Data set: Debye temperature, shear modulus and minimum optical phonon frequency of crystals that contain cobalt

We calculate the Debye temperature, shear modulus and minimum optical phonon frequency of 12 crystals that contain cobalt with SevenNet-l3i5, running SevenNet, and collect the results in this table.

```
crystal	elastic Debye temperature (K)	shear modulus (GPa)	min. optical phonon at Γ (cm⁻¹)
AlCoO3 (cubic perovskite)	509	48	-416.6
CoCuAu2Sn4 (P2/m)	176	20	36.3
Hf3Co2Ge3 (Cmcm)	261	43	47.4
CoNi2IrSi8 (P2/m)	287	25	59.0
FeCo3Ge (Cmcm)	356	50	61.6
TaCo6W (P-6m2)	363	76	72.8
Zr2CoCu (Pm)	192	16	78.9
Nb2AlCo7Mo3 (R3m)	411	75	81.5
Co5Ni (P2/m)	428	74	87.9
Fe2CoPt (Pmmm)	387	88	106.7
FeCoNiSi6 (Imm2)	361	31	109.7
CoNiB (Ima2)	573	102	125.8
```

Crystals with a higher Debye temperature mostly have a higher shear modulus as well. The tendency does not hold for AlCoO3 and TaCo6W. Although AlCoO3 has a higher Debye temperature (509 K, against 363 K for TaCo6W), its shear modulus of 48 GPa is lower than the 76 GPa of TaCo6W. The Debye temperature ranges from 176 K for CoCuAu2Sn4 to 573 K for CoNiB.

A negative value in the phonon table marks an imaginary frequency, and an imaginary frequency shows that the structure is not stable in this form.